# Calculated band gap and formation energy of crystals that contain lithium

For 14 crystals that contain lithium we tabulate the band gap and formation energy. These are computed results, obtained with PBEsol using Quantum ESPRESSO 7.5. Bear in mind that such calculations say nothing about whether each of these crystals can be made. Some are known only on paper.

```
crystal     structure  band gap (eV)  formation energy (eV/atom)
Li3Ni3AgO8       R-3m            0.0                     -0.9863
LiTi2O4        spinel            0.0                     -2.9572
Li2NiCuO4       I-4m2            0.0                     -1.2492
LiAgIr2O6          R3            0.0                     -0.7823
LiTi2Se4       spinel            0.0                     -1.1545
Li3InO2          Cmce            0.0                     -1.2463
LiBr        CsCl type            3.1                     -1.4208
LiIn2F6          P321            0.0                     -2.4358
Li2CO3         P2_1/m            4.9                     -1.9315
Li2VNiS4         C2/m            0.0                     -0.9267
LiCuO4           Amm2            0.0                     -0.2179
Li2CuAgF4       P-6m2            0.0                     -1.8820
LiCu        CsCl type            0.0                      0.0739
Li9BiSb2         Immm            0.6                     -0.6265
```

In this table there is no clear relation between the formation energy and the band gap. The formation energy ranges from -2.9572 eV/atom for LiTi2O4 up to 0.0739 eV/atom for LiCu.